## Maximum atomic spin moment and degree of spin polarisation near the Fermi level of crystals that contain manganese

Listed below are 12 crystals that contain manganese together with their maximum atomic spin moment and degree of spin polarisation near the Fermi level. These values were obtained from calculations with WC performed in GPAW 26.7.0. The calculations used structures that had previously been relaxed with PBEsol. Values of the mean atomic mass were taken from the chemical formula and did not come from the calculations.

```
crystal,max. spin moment of an atom (μB),degree of spin polarisation (%),mean atomic mass (u)
TaNbMn4 (F-43m),0.36,8.06,82.27
Mn4FeNiB4 (C2/m),1.60,11.67,37.75
NbMnP2 (P-3m1),1.75,4.30,52.45
MnZnTe2 (P-3m1),3.87,0.93,93.88
MnCo (CsCl type),2.67,80.39,56.94
MnFe2 (P-3m1),2.08,53.47,55.54
MnFeCo3Ni3 (P-4m2),2.60,4.24,57.96
CaMnPb (P4/nmm),3.50,32.30,100.74
MnZn2Ge2 (Imm2),2.98,19.40,66.19
Mn2P (P-62m),2.44,30.16,46.95
Mn3GaCo4 (P4/mmm),2.75,94.01,58.78
MnFe3 (P4/mmm),2.26,42.06,55.62
```

- The degree of spin polarisation near the Fermi level was highest for Mn3GaCo4, at 94.01 %, and lowest for MnZnTe2, at 0.93 %.
- The values in the table gave no indication that the degree of spin polarisation near the Fermi level depended on the mean atomic mass in a systematic way.
- The crystals MnFeCo3Ni3 and Mn3GaCo4 had nearly the same mean atomic mass (57.96 u and 58.78 u) but clearly different values of degree of spin polarisation near the Fermi level (4.24 % and 94.01 %).
- For the rest of the table the mean degree of spin polarisation near the Fermi level was 22.48 %, whereas for the 3 crystals that contain cobalt it was 59.55 %.